## Calculated effective electron mass, electron affinity and ionisation energy for sheets that contain selenium

The table lists 14 sheets that contain selenium with their effective electron mass, electron affinity and ionisation energy. I calculated all values with PBE+D3(BJ) in the unnamed plane-wave code.

| crystal | form | electron mass (mₑ) | electron affinity (eV) | ionisation energy (eV) |
|---|---|---|---|---|
| ZnCd3Se4 | single layer | 0.3 | 4.0 | 6.081 |
| Ga2SeS | single layer | 0.2 | 3.8 | 6.009 |
| GaSe | single layer | 0.2 | 3.8 | 5.828 |
| Zr3HfSe8 | single layer | 0.3 | 5.1 | 5.522 |
| InSe | 3 layers | 0.1 | 4.7 | 5.513 |
| Zr2HfSe6 | 2 layers | 0.3 | 5.2 | 5.470 |
| Nb2SeS3Br4 | 2 layers | 1.1 | 4.2 | 5.451 |
| GaInTeSe | single layer | 0.2 | 4.1 | 5.449 |
| PtSnSe2S2 | single layer | 0.5 | 4.7 | 5.430 |
| WMoSe2S2 | single layer | 0.5 | 3.9 | 5.428 |
| In2Se3 | single layer | 0.2 | 4.2 | 5.425 |
| Sb4Se3S3 | 2 layers | 0.1 | 5.0 | 5.293 |
| WMoSe4 | 2 layers | 0.7 | 3.8 | 4.991 |
| MoSe2 | 3 layers | 0.6 | 4.0 | 4.958 |

The crystals that contain molybdenum, 3 in number, average 3.9 eV in electron affinity, while the rest average 4.4 eV. There is no evident trend connecting the electron affinity with the effective electron mass in these data.